# Results for films with (100) faces that contain rhodium: surface energy and mean nearest-neighbour distance

Using MACE with MACE-MPA-0, we obtained the surface energy and mean nearest-neighbour distance of 12 films with (100) faces that contain rhodium, listed in the table below.

<table>
<tr><th>crystal</th><th>crystal structure</th><th>film</th><th>surface energy (J/m²)</th><th>mean nearest-neighbour distance (Å)</th></tr>
<tr><td>CoRh(100)</td><td>C2/m</td><td>12.5 Å</td><td>1.99</td><td>2.539</td></tr>
<tr><td>Al3NiPtRh(100)</td><td>Amm2</td><td>4.2 Å</td><td>1.49</td><td>2.555</td></tr>
<tr><td>La2CdRh2(100)</td><td>P4/mbm</td><td>7.6 Å</td><td>0.87</td><td>2.765</td></tr>
<tr><td>Rh5Ir(100)</td><td>C2/m</td><td>19.9 Å</td><td>2.00</td><td>2.707</td></tr>
<tr><td>RhGe(100)</td><td>Pnma</td><td>8.5 Å</td><td>1.64</td><td>2.467</td></tr>
<tr><td>LaRhSi3(100)</td><td>I4mm</td><td>8.5 Å</td><td>1.12</td><td>2.535</td></tr>
<tr><td>Ni2Rh3(100)</td><td>C2/m</td><td>11.3 Å</td><td>2.13</td><td>2.556</td></tr>
<tr><td>Rh2Ru5(100)</td><td>C2/m</td><td>8.8 Å</td><td>2.62</td><td>2.601</td></tr>
<tr><td>CeRh2P2(100)</td><td>P4/nmm</td><td>4.1 Å</td><td>1.11</td><td>2.471</td></tr>
<tr><td>LaRhGe3(100)</td><td>I4mm</td><td>6.7 Å</td><td>0.92</td><td>2.613</td></tr>
<tr><td>FeRh2Sb(100)</td><td>I4/mmm</td><td>6.1 Å</td><td>1.46</td><td>2.685</td></tr>
<tr><td>RhIrO4(100)</td><td>Cmmm</td><td>12.8 Å</td><td>1.28</td><td>1.968</td></tr>
</table>

Knowing the surface energy of a crystal here says little about its mean nearest-neighbour distance. No crystal in the table exceeds the mean nearest-neighbour distance of La2CdRh2(100), and none falls below that of RhIrO4(100).